The following table gathers the refractive index at 589 nm with excitons, exciton binding energy and energy of the first bright exciton of 6 crystals of two elements. All values come from calculations with HSE06+BSE, carried out in VASP. The starting point for these calculations was a set of structures already relaxed with r2SCAN+rVV10.

```
crystal           refractive index at 589 nm, with excitons  binding energy of the lowest direct exciton (eV)  first bright exciton (eV)
AlS (R-3m)                                             2.67                                             0.444                        2.8
BS (R-3m)                                              2.66                                             0.328                        3.8
MoO3 (Pnma)                                            2.49                                             1.108                        3.0
BN (R3m)                                               2.21                                             0.846                        5.2
BN (zinc blende)                                       2.20                                             0.338                       10.0
BN (wurtzite)                                          2.16                                             0.557                        9.4
```

Within this set of crystals, the exciton binding energy and the refractive index at 589 nm with excitons vary without any clear connection between them. Of the crystals in the table, MoO3 has the largest exciton binding energy, 1.108 eV, and BS the smallest, 0.328 eV.